**Exercise: elastic constant C11, maximum zone-centre phonon frequency without LO shift and elastic constant C33 for a set of crystals that contain selenium**

The elastic constant C11, maximum zone-centre phonon frequency without LO shift and elastic constant C33 of 12 crystals that contain selenium appear in the table that follows. They come from calculations with PET-OMat-S, carried out in UPET 0.3.1. Unlike the other columns, the mean atomic mass needs no calculation beyond the formula itself.

| crystal | structure | mean atomic mass (u) | C11 (GPa) | max. phonon at Γ, no LO shift (cm⁻¹) | C33 (GPa) |
|---|---|---|---|---|---|
| SiPb3Se | P3m1 | 146 | 48.43 | 212.0 | 31.6 |
| ZnPbTeSe | P3m1 | 120 | 46.08 | 175.2 | 48.2 |
| Mg3HgTe3Se | R3m | 92 | 57.90 | 269.0 | 59.5 |
| ZnCd3Te3Se | R3m | 108 | 61.10 | 180.3 | 68.9 |
| KLaSn2Se6 | P4/mmm | 89 | 50.23 | 192.5 | 75.1 |
| Mg2Cd4SeS5 | P3m1 | 61 | 75.62 | 361.6 | 82.3 |
| Cr2TeSe | P-3m1 | 78 | 89.22 | 220.8 | 84.6 |
| Zn3Hg5Se7S | R3m | 111 | 72.88 | 245.4 | 85.2 |
| Al3CuAs2Se2 | P-4m2 | 57 | 120.11 | 385.7 | 93.5 |
| Be3PbSe2S2 | R3m | 57 | 106.09 | 531.2 | 105.1 |
| Mg2TeSe | P-6m2 | 64 | 88.38 | 327.5 | 107.3 |
| CaZn3SeS3 | P3m1 | 51 | 78.96 | 349.4 | 108.7 |

- As a general tendency, where the mean atomic mass is higher, the maximum zone-centre phonon frequency without LO shift is lower.
- Compare Zn3Hg5Se7S with KLaSn2Se6. The mean atomic mass of Zn3Hg5Se7S is higher (111 u against 89 u), while its maximum zone-centre phonon frequency without LO shift is higher (245.4 cm⁻¹ against 192.5 cm⁻¹).
- Likewise, SiPb3Se has a higher mean atomic mass than ZnCd3Te3Se (146 u and 108 u respectively), while its maximum zone-centre phonon frequency without LO shift is higher (212.0 cm⁻¹ and 180.3 cm⁻¹).
- At one end of the range of maximum zone-centre phonon frequencies without LO shift stands Be3PbSe2S2, with 531.2 cm⁻¹. At the other end is ZnPbTeSe, with 175.2 cm⁻¹.

Whether all of these crystals can actually be made is not something these calculations reveal, and some have so far existed only on paper.